Point defects in crystals that contain thallium: calculated density of states near the Fermi level and defect formation energy

The density of states near the Fermi level and defect formation energy of 7 point defects in crystals that contain thallium are listed below. They were computed with VASP 6.6.1, using PBEsol.

| crystal | crystal structure | defect | DOS within 0.4 eV of the Fermi level (states/eV per atom) | defect formation energy (eV) |
|---|---|---|---|---|
| Y3TlP4 | Pm-3m | Y vacancy, cell of 31 atoms | 0.3 | 5.277 |
| AlTlNi6N2 | P4/mmm | B interstitial, cell of 41 atoms | 0.5 | 1.279 |
| Ba2LaTlCu2O7 | Pmm2 | Cu vacancy, cell of 25 atoms | 0.3 | 1.695 |
| LaTlHg2 | Heusler | La-on-Hg antisite, cell of 32 atoms | 0.5 | 0.921 |
| TlNi2S2 | I4/mmm | Ni-on-S antisite, cell of 25 atoms | 0.9 | 2.310 |
| TlSbPBr | R3m | Sb vacancy, cell of 27 atoms | 0.2 | 1.571 |
| Tl2Pt10AsP | Pmmm | P-on-Pt antisite (site 4 of 5), cell of 28 atoms | 0.4 | 1.592 |

In this table, the density of states near the Fermi level and the defect formation energy show no clear relation. The density of states near the Fermi level is highest for the Ni-on-S antisite in TlNi2S2, with 0.9 states/eV per atom. It is lowest for the Sb vacancy in TlSbPBr, with 0.2 states/eV per atom. The 3 crystals that contain phosphorus have a mean density of states near the Fermi level of 0.3 states/eV per atom. For the others, the mean is 0.6 states/eV per atom. Each defect is neutral. Its energy is given for atoms exchanged with the pure elements.